### A computational survey of minimum direct gap, effective electron mass and effective hole mass in crystals that contain oxygen

Using MS2 within VASP 6.6.1, we calculated the minimum direct gap, effective electron mass and effective hole mass of 10 crystals that contain oxygen. The results are collected in the table. The geometries used here were obtained from an earlier relaxation with PBEsol. These results do not show that every crystal considered can be synthesised. Several of the structures are hypothetical.

```
crystal	structure	minimum direct gap (eV)	electron mass (mₑ)	hole mass (mₑ)
NaTlO2	R-3m	0.9	0.23	1.11
ZrTiSn2O6	I4mm	2.3	0.31	0.46
Sr2TiPbO6	P4/mmm	2.0	0.31	1.26
HfZn2SiO6	R3	3.9	0.35	1.26
BaCaCu4O4	I-4m2	1.7	0.37	2.67
CdCO3	R-3c	4.0	0.56	1.67
Zr3GeO8	C2/m	2.6	0.62	2.04
La2Ti2O7	Fd-3m	3.3	0.92	0.68
Lu2Ti2O7	Fd-3m	3.0	0.93	1.18
TlTcO4	I4_1/a	2.3	1.18	1.08
```

The effective hole mass ranges from 0.46 mₑ for ZrTiSn2O6 to 2.67 mₑ for BaCaCu4O4. A comparison of the minimum direct gap with the effective hole mass yields no discernible pattern across this set. For the 4 entries that contain titanium, the mean effective hole mass amounts to 0.90 mₑ, as against 1.64 mₑ for the rest.